### Calculated maximum zone-centre phonon frequency without LO shift and elastic constant C44 of crystals that contain niobium

In this example we consider 12 crystals that contain niobium. For each of them the maximum zone-centre phonon frequency without LO shift and elastic constant C44 were calculated at the PBEsol level using VASP, and the results are collected in the following table.

| crystal | structure | max. phonon at Γ, no LO shift (cm⁻¹) | C44 (GPa) |
|---|---|---|---|
| Ta2NbRu3 | P4/mmm | 203 | 75.8 |
| TaNb2Ru3 | P4/mmm | 213 | 61.4 |
| NbCo2Ru | P4/mmm | 240 | 183.5 |
| NbW4 | I4/mmm | 255 | 128.3 |
| Nb5WMo4 | P4/mmm | 262 | 67.0 |
| NbAs | WC type | 265 | 183.3 |
| NbMnAlCo | F-43m | 337 | 108.4 |
| NbN | WC type | 548 | 234.6 |
| NbCrC | P3m1 | 670 | 88.6 |
| LiNbO3 | P4mm | 747 | 37.9 |
| CsNaNb2O6 | P4/mmm | 796 | 86.0 |
| Rb2KNbO8 | I-42m | 912 | 10.8 |

Knowing the elastic constant C44 of a crystal in this table does not allow a reliable guess at its maximum zone-centre phonon frequency without LO shift. It is useful to divide the table into two groups. For the 3 crystals that contain oxygen, the mean elastic constant C44 is 44.9 GPa. For the other crystals it is 125.7 GPa.